For 11 crystals that contain oxygen, the band gaps were calculated with rSCAN, using VASP. The results are collected in the table that follows. All structures entered the calculations already relaxed, the relaxation having been done with PBEsol. The mean atomic mass in the table is not a result of the calculations. It follows directly from the chemical formula.

```
crystal     structure  mean atomic mass (u)  band gap (eV)
Cr2FeO4        spinel                 31.98          0.000
TaNbB2O8         Pmma                 35.29          3.290
NiAsO3            R3m                 36.32          0.000
BaSrTi2O6        Pmm2                 41.67          2.253
Sr2TiSnO6      P4/mcc                 43.78          3.226
BaMnO3       P6_3/mmc                 48.05          1.054
CaZrSnPbO6      F-43m                 55.32          3.780
Hf3TiO8         P-43m                 59.28          3.814
ZrTiPb2O6         R3m                 64.95          2.939
BaSrTa2O6      P4/mmm                 68.28          0.000
ScHf2AuO6        Pmm2                 69.49          1.816
```

For the 4 members of the table that contain titanium, the mean band gap comes to 3.058 eV. The other crystals reach a mean of 1.420 eV. The mean atomic mass does not appear to follow the band gap in any recognisable way here.